**Crystals of space group I-42m: band gap and lattice parameter a**

For 6 crystals of space group I-42m, the table gives the band gap and lattice parameter a, as calculated with HISS in the unnamed code. The column of mean atomic mass is derived from the formula alone.

```
crystal     band gap (eV)  mean atomic mass (u)  a (Å)
ZnAl2Se4              3.6                 62.18  5.431
Cu2ZnSnSe4            1.2                 78.38  5.677
Cu2HgSiSe4            1.5                 83.96  5.714
Ba6AlGaO10            0.0                 60.04  7.175
AlGaIn2Te4            0.3                104.59  8.535
CdCu2GeTe4            1.1                102.82  6.170
```

AlGaIn2Te4 has the largest lattice parameter a in the table, 8.535 Å, and ZnAl2Se4 the smallest, 5.431 Å. The lattice parameter a tends to be smaller where the band gap is larger. This does not hold for Cu2HgSiSe4 and Cu2ZnSnSe4. The band gap of Cu2HgSiSe4, 1.5 eV, exceeds the 1.2 eV of Cu2ZnSnSe4, but the lattice parameter a of Cu2HgSiSe4 is larger: 5.714 Å against 5.677 Å.